The table below lists surface energy and mean nearest-neighbour distance for 9 films with (111) faces, calculated with MEAM in LAMMPS 22 Jul 2025.

```
crystal	crystal structure	film	surface energy (J/m²)	mean nearest-neighbour distance (Å)
Ag(111)	fcc	19.2 Å	0.833	2.86
Cu(111)	fcc	8.4 Å	1.169	2.51
Cu3Pt(111)	Cu3Au type	8.5 Å	1.373	2.56
Pd(111)	fcc	11.4 Å	1.434	2.74
Ni(111)	fcc	8.0 Å	1.599	2.47
Pt(111)	fcc	6.9 Å	1.708	2.77
AlPt3(111)	Cu3Au type	4.5 Å	1.787	2.71
Rh(111)	fcc	6.6 Å	2.601	2.69
W(111)	bcc	12.9 Å	4.005	2.65
```

The largest mean nearest-neighbour distance in the table belongs to Ag(111) at 2.86 Å, the smallest to Ni(111) at 2.47 Å. Across these crystals, mean nearest-neighbour distance and surface energy vary without a clear connection.